Crystals that contain aluminium: minimum direct gap and effective hole mass

Listed below are 7 crystals that contain aluminium together with their minimum direct gap and effective hole mass. The values come from GLLB-SC calculations performed in GPAW 26.7.0. The geometries were taken from an earlier relaxation performed with HSE06. The mean atomic mass given in the table is derived from the composition alone.

\begin{tabular}{lrrrr}
\hline
crystal & structure & mean atomic mass (u) & minimum direct gap (eV) & hole mass (mₑ) \\
\hline
AlCuTe2 & I-42d & 86 & 2.42 & 0.4 \\
NbAlPb2O6 & Fm-3m & 63 & 4.53 & 0.5 \\
Al3InP4 & Amm2 & 40 & 2.58 & 0.4 \\
Al3GaP4 & Amm2 & 34 & 2.74 & 0.3 \\
Al3BP4 & Amm2 & 27 & 1.73 & 0.4 \\
AlN & wurtzite & 20 & 6.54 & 0.8 \\
Al2O3 & R-3c & 20 & 9.79 & 1.2 \\
\hline
\end{tabular}

The minimum direct gaps and effective hole masses broadly follow each other: where the minimum direct gap is larger, the effective hole mass is mostly larger too. The trend does not hold for Al3GaP4 and AlCuTe2. Although the minimum direct gap of Al3GaP4 is larger (2.74 eV compared with 2.42 eV), its effective hole mass of 0.3 mₑ is smaller than the 0.4 mₑ of AlCuTe2. Of the crystals in the table, 3 contain phosphorus. Their mean effective hole mass is 0.4 mₑ, while that of the rest is 0.7 mₑ. Among the crystals listed, Al2O3 has the largest effective hole mass, at 1.2 mₑ, while Al3GaP4 has the smallest, at 0.3 mₑ.